**Computed density and volume per atom for crystals of four elements**

Below are 9 crystals of four elements with their density and volume per atom. The values come from calculations with PBEsol, run in the unnamed plane-wave code. The mean atomic mass is not a calculated result. It follows from the formula.

| crystal | structure | density (g/cm³) | volume per atom (Å³) | mean atomic mass (u) |
|---|---|---|---|---|
| Ca2GeSn3O6 | Cm | 4.825 | 17.35 | 50.4 |
| Sr2NbRuO6 | P4/mmm | 6.218 | 12.42 | 46.5 |
| LiLaGa3In3 | P-4m2 | 6.763 | 21.47 | 87.4 |
| K2NbBiO6 | Pmm2 | 5.739 | 13.77 | 47.6 |
| Li2Mg4CoAu | R-3m | 4.660 | 16.35 | 45.9 |
| LaVBN | P4/nmm | 6.462 | 13.79 | 53.7 |
| GaTlTeSe | Ama2 | 7.256 | 27.50 | 120.2 |
| NaLuRhSb | P-42m | 8.684 | 20.20 | 105.7 |
| TaSi5Ge2C4 | P3m1 | 5.317 | 13.40 | 42.9 |

In general, the higher the density, the higher the mean atomic mass. Compare Sr2NbRuO6 and Ca2GeSn3O6. The density is higher for Sr2NbRuO6 (6.218 g/cm³) than for Ca2GeSn3O6 (4.825 g/cm³). The mean atomic mass is lower for Sr2NbRuO6 (46.5 u) than for Ca2GeSn3O6 (50.4 u). The atoms of Ca2GeSn3O6 are heavier on average than those of Sr2NbRuO6. Yet Ca2GeSn3O6 is the less dense crystal. Its atoms take more room, 17.35 Å³ against 12.42 Å³. Since density is mean atomic mass divided by volume per atom, this explains it. Of these crystals, NaLuRhSb has the highest density, at 8.684 g/cm³. Li2Mg4CoAu has the lowest density, at 4.660 g/cm³. Not all of these crystals may be possible to make. The calculations do not show this. Some are known only on paper.